### Calculated outward shift of the neighbours, defect formation energy and maximum shift of a host atom for point defects in crystals that contain lithium

I calculated the outward shift of the neighbours, defect formation energy and maximum shift of a host atom of 14 point defects in crystals that contain lithium with PET-OMat-S, using UPET, and collected the results in the following table.

| crystal | crystal structure | defect | mean outward shift of neighbours (Å) | defect formation energy (eV) | max. shift of a host atom (Å) |
|---|---|---|---|---|---|
| LiSn2SbO6 | R3 | Sn vacancy (site 1 of 2), cell of 29 atoms | 0.22 | 2.791 | 2.946 |
| Li4BrCl3 | Cmmm | Cl-on-Li antisite (next to 1 Br and 5 Cl), cell of 32 atoms | 0.18 | 4.213 | 0.586 |
| Li3Mg2 | C2/m | Mg vacancy, cell of 34 atoms | -0.06 | 0.593 | 0.427 |
| LiSi2N3 | Cmc2_1 | Si vacancy, cell of 35 atoms | 0.20 | 11.034 | 0.294 |
| NaLiTa2O6 | R3 | Li vacancy, cell of 39 atoms | 0.11 | 3.704 | 0.136 |
| LiSc2Co | Heusler | Li-on-Sc antisite, cell of 32 atoms | -0.02 | 0.964 | 0.125 |
| Na2Li4HgPb | P4/mmm | Li-on-Hg antisite, cell of 32 atoms | 0.07 | 1.040 | 0.118 |
| LiScSn | half-Heusler | Sc-on-Sn antisite, cell of 24 atoms | 0.10 | 4.080 | 0.103 |
| Li2BrCl | R-3m | Br-on-Cl antisite, cell of 28 atoms | 0.08 | 0.616 | 0.080 |
| LiGa2CuS4 | I-42m | Cu-on-Ga antisite, cell of 32 atoms | -0.04 | 2.000 | 0.066 |
| Li2AgSn | Heusler | Ag-on-Sn antisite, cell of 32 atoms | -0.05 | 0.262 | 0.053 |
| Li2Ga4PtRh | R-3m | Rh-on-Li antisite, cell of 32 atoms | -0.01 | -0.151 | 0.046 |
| LiCu3 | I4/mmm | Li vacancy, cell of 31 atoms | -0.04 | 1.324 | 0.045 |
| Li6BrClO2 | P4/mmm | Br-on-Cl antisite, cell of 40 atoms | 0.03 | 0.704 | 0.029 |

The Sn vacancy in LiSn2SbO6 came out with the largest outward shift of the neighbours, 0.22 Å, and the Mg vacancy in Li3Mg2 with the smallest outward shift of the neighbours, -0.06 Å. I found that a higher defect formation energy usually went together with a larger outward shift of the neighbours. This did not hold for the Cu-on-Ga antisite in LiGa2CuS4 and the Br-on-Cl antisite in Li2BrCl. The defect formation energy of the Cu-on-Ga antisite in LiGa2CuS4 was higher, 2.000 eV against 0.616 eV, yet its outward shift of the neighbours was smaller, -0.04 Å against 0.08 Å. The defect energies were for neutral defects, with atoms exchanged with the pure elements.